For 6 sheets that contain sulfur, the table gives the band gap and ionisation energy as calculated with revTPSS in VASP 6.6.1. The geometries come from an earlier relaxation with PBE+D3(BJ).

```
crystal,form,band gap (eV),ionisation energy (eV)
SnS2,single layer,1.67,6.828
ZrSnS4,single layer,0.35,6.604
ZrHfS4,2 layers,1.08,6.411
WMoS4,single layer,1.81,5.836
Zr2Se3S,single layer,0.48,5.760
Bi2Sb2Te3S3,single layer,0.78,5.478
```

The values of ionisation energy and band gap in the table appear unrelated. Of the crystals listed, SnS2 has the highest ionisation energy, at 6.828 eV, and Bi2Sb2Te3S3 the lowest ionisation energy, at 5.478 eV.